**Films with (100) faces: calculated minimum direct gap, ionisation energy and surface energy**

The following table summarises calculated minimum direct gap, ionisation energy and surface energy for 16 films with (100) faces, obtained with PBEsol in VASP 6.6.1.

```json
[
  {"crystal": "K3AuGe4(100)", "crystal structure": "Pmmn", "film": "6.6 Å", "minimum direct gap (eV)": 0.867, "ionisation energy (eV)": 2.9, "surface energy (J/m²)": 0.29},
  {"crystal": "CaPbH4(100)", "crystal structure": "Pmn2_1", "film": "5.4 Å", "minimum direct gap (eV)": 1.041, "ionisation energy (eV)": 3.4, "surface energy (J/m²)": 0.51},
  {"crystal": "Ba2CdAs2(100)", "crystal structure": "Cmc2_1", "film": "9.1 Å", "minimum direct gap (eV)": 0.525, "ionisation energy (eV)": 3.5, "surface energy (J/m²)": 0.79},
  {"crystal": "KAgTe(100)", "crystal structure": "P4/nmm", "film": "11.8 Å", "minimum direct gap (eV)": 0.807, "ionisation energy (eV)": 3.6, "surface energy (J/m²)": 0.30},
  {"crystal": "La4H3N3(100)", "crystal structure": "P2/m", "film": "6.0 Å", "minimum direct gap (eV)": 1.799, "ionisation energy (eV)": 3.9, "surface energy (J/m²)": 0.78},
  {"crystal": "AlIn2Sb2As(100)", "crystal structure": "Imm2", "film": "8.8 Å", "minimum direct gap (eV)": 0.923, "ionisation energy (eV)": 4.7, "surface energy (J/m²)": 0.48},
  {"crystal": "Pb2SeS(100)", "crystal structure": "P4/nmm", "film": "4.3 Å", "minimum direct gap (eV)": 1.765, "ionisation energy (eV)": 4.8, "surface energy (J/m²)": 0.25},
  {"crystal": "In3As2N(100)", "crystal structure": "Imm2", "film": "8.1 Å", "minimum direct gap (eV)": 0.788, "ionisation energy (eV)": 5.1, "surface energy (J/m²)": 0.56},
  {"crystal": "MgHg4Te5(100)", "crystal structure": "I-4m2", "film": "4.6 Å", "minimum direct gap (eV)": 1.339, "ionisation energy (eV)": 5.2, "surface energy (J/m²)": 0.18},
  {"crystal": "Al5AsP4(100)", "crystal structure": "I-4", "film": "4.4 Å", "minimum direct gap (eV)": 0.431, "ionisation energy (eV)": 5.2, "surface energy (J/m²)": 1.24},
  {"crystal": "Al2GaP3(100)", "crystal structure": "Imm2", "film": "7.7 Å", "minimum direct gap (eV)": 1.497, "ionisation energy (eV)": 5.6, "surface energy (J/m²)": 0.95},
  {"crystal": "LaInO3(100)", "crystal structure": "Pnma", "film": "8.9 Å", "minimum direct gap (eV)": 2.129, "ionisation energy (eV)": 5.7, "surface energy (J/m²)": 1.08},
  {"crystal": "HfO2(100)", "crystal structure": "P4_2/nmc", "film": "10.7 Å", "minimum direct gap (eV)": 3.791, "ionisation energy (eV)": 5.7, "surface energy (J/m²)": 1.23},
  {"crystal": "ZrO2(100)", "crystal structure": "P4_2/nmc", "film": "14.3 Å", "minimum direct gap (eV)": 3.451, "ionisation energy (eV)": 5.8, "surface energy (J/m²)": 1.23},
  {"crystal": "ZnSiO3(100)", "crystal structure": "C2/m", "film": "5.9 Å", "minimum direct gap (eV)": 2.687, "ionisation energy (eV)": 6.9, "surface energy (J/m²)": 0.74},
  {"crystal": "Cd3Br4F2(100)", "crystal structure": "I4/mmm", "film": "7.9 Å", "minimum direct gap (eV)": 2.327, "ionisation energy (eV)": 7.1, "surface energy (J/m²)": 0.10}
]
```

The minimum direct gap and the ionisation energy broadly rise together. Where the minimum direct gap is larger, the ionisation energy is usually higher too. A counterexample is provided by CaPbH4(100), whose minimum direct gap of 1.041 eV is larger than the 0.431 eV of Al5AsP4(100), while its ionisation energy of 3.4 eV is lower than that of Al5AsP4(100), which is 5.2 eV. La4H3N3(100) and In3As2N(100) also go against the tendency. Although the minimum direct gap of La4H3N3(100) is larger (1.799 eV compared with 0.788 eV for In3As2N(100)), its ionisation energy of 3.9 eV is lower than the 5.1 eV found for In3As2N(100). For the 4 crystals that contain oxygen, the minimum direct gap averages 3.014 eV. The remaining entries average 1.176 eV.